**Minimum direct gaps of crystals that contain bismuth**

The minimum direct gaps listed here for 8 crystals that contain bismuth are calculated values (HSE06, VASP). All crystal structures had been relaxed with r2SCAN before these calculations. The mean atomic mass is given by the formula rather than calculated. Calculations of this kind do not show whether all of these crystals can be made. Some exist only on paper.

| crystal | structure | minimum direct gap (eV) | mean atomic mass (u) |
|---|---|---|---|
| HfRhBi | half-Heusler | 0.756 | 163.46 |
| LaBiTe2O | P4/nmm | 1.082 | 123.82 |
| Bi2O3 | P-4b2 | 1.382 | 93.19 |
| Li2TaBiO6 | R3 | 3.176 | 49.98 |
| TaBi2SbO8 | P2/c | 3.985 | 70.72 |
| LiTi2BiO6 | R3 | 4.162 | 40.76 |
| LuAl2BiO6 | P4/mmm | 4.523 | 53.39 |
| BiF3 | Fm-3m | 5.861 | 66.49 |

On the whole, the mean atomic mass is lower for crystals whose minimum direct gap is larger. An exception: BiF3 has a larger minimum direct gap than Li2TaBiO6 (5.861 eV against 3.176 eV), yet its mean atomic mass is higher (66.49 u against 49.98 u). No crystal in the table exceeds BiF3 in minimum direct gap (5.861 eV), and none falls below HfRhBi (0.756 eV).